# Calculated lattice parameter c, density and volume per atom of crystals of space group R3c

For 6 crystals of space group R3c, we calculated the lattice parameter c, density and volume per atom with PBE+D3, using SIESTA. The results are collected in the table below.

```
crystal  c (Å)  density (g/cm³)  volume per atom (Å³)
Ag3SbO3  11.00            7.661                 15.28
Ag3AsO3  10.56            7.307                 14.50
SnPbO3   14.33            8.636                 14.38
Ag3PO3   10.21            6.909                 13.82
Ag3BiO3   9.35            8.137                 16.93
AlGaO3   13.24            5.156                  9.32
```

Among these crystals, Ag3BiO3 has the largest volume per atom, 16.93 Å³, and AlGaO3 the smallest, 9.32 Å³. In general, the density is higher where the volume per atom is larger, with some exceptions.

Ag3SbO3 runs against this trend. Its volume per atom is larger than that of SnPbO3 (15.28 Å³ against 14.38 Å³), yet its density is lower (7.661 g/cm³ against 8.636 g/cm³). For a crystal, the density equals the mean atomic mass over the volume per atom. Taking the mass in u and the volume in Å³, the density in g/cm³ is 1.6605 times this ratio. In the series Ag3PO3 13.82 Å³, Ag3AsO3 14.50 Å³, Ag3SbO3 15.28 Å³, Ag3BiO3 16.93 Å³, only one element changes, moving down a group of the periodic table, and the volume per atom rises at each step.